### Crystals of three elements: minimum direct gaps

The table below gives the minimum direct gaps of 19 crystals of three elements, calculated with rSCAN in GPAW. Structural relaxation was carried out separately, with r2SCAN, before the present calculations were run. Mean atomic masses are included for reference. They are fixed by the composition and do not come from the calculations.

```
crystal,structure,minimum direct gap (eV),mean atomic mass (u)
Tl3AsS3,R3m,1.3,112
In5As3P2,Imm2,0.3,86
ZnCd5Te6,P31m,1.2,116
Rb2SnCl6,Fm-3m,3.0,56
K3PCl6,Fm-3m,3.2,36
BaTiO3,Amm2,3.1,47
Cd4Se3S,P-43m,1.1,90
InTlS2,P6_3/mmc,1.7,96
Cu2HgBr4,I-42m,0.4,92
Zn4SeS3,Pm,2.4,55
Lu3InO6,Pm,2.6,74
NaScS2,R-3m,2.8,33
Cu2HgI4,I-42m,0.9,119
RbAgO,I4/mmm,1.8,70
SrGeO3,cubic perovskite,1.4,42
Cd2TeSe,Pmn2_1,0.8,108
CsSnBr3,cubic perovskite,0.6,98
ScInS2,R-3m,1.5,56
Rb2Ni3S4,Fmmm,1.2,53
```

There is a general tendency for the mean atomic mass to be lower where the minimum direct gap is larger, although the pattern is not strict. ZnCd5Te6 and In5As3P2 illustrate an exception: the minimum direct gap of ZnCd5Te6 (1.2 eV) is larger than that of In5As3P2 (0.3 eV), but the mean atomic mass of ZnCd5Te6 (116 u) is higher than that of In5As3P2 (86 u).